The table lists the density of states near the Fermi level and Fermi velocity of 8 crystals of space group P4/mmm, calculated with rSCAN in Quantum ESPRESSO. Before these calculations, the structures were relaxed with r2SCAN. The mean atomic mass column is derived from the formula, not from the calculations.

\begin{tabular}{lrrr}
\hline
crystal & mean atomic mass (u) & DOS within 0.2 eV of the Fermi level (states/eV per atom) & mean Fermi velocity (×10⁵ m/s) \\
\hline
HfAl & 102.74 & 0.7 & 5.4 \\
TiRh & 75.39 & 1.1 & 3.8 \\
ScTiN2 & 30.21 & 0.3 & 6.7 \\
TaCo2Ru & 99.97 & 0.9 & 3.4 \\
TiAl & 37.42 & 0.8 & 4.0 \\
NiMo & 77.32 & 1.0 & 4.1 \\
TiRu2W & 108.46 & 0.7 & 4.7 \\
ZrAl & 59.10 & 0.7 & 5.3 \\
\hline
\end{tabular}

The values of Fermi velocity span from 6.7 ×10⁵ m/s for ScTiN2 down to 3.4 ×10⁵ m/s for TaCo2Ru. As a tendency, the density of states near the Fermi level and the Fermi velocity move in opposite directions.

The tendency does not hold for TiRh and TaCo2Ru. Although TiRh has a higher density of states near the Fermi level, 1.1 states/eV per atom against 0.9 states/eV per atom, its Fermi velocity of 3.8 ×10⁵ m/s is higher than the 3.4 ×10⁵ m/s of TaCo2Ru. The Fermi velocity grows steadily along TiAl 4.0 ×10⁵ m/s, ZrAl 5.3 ×10⁵ m/s, HfAl 5.4 ×10⁵ m/s, where one element moves down its group.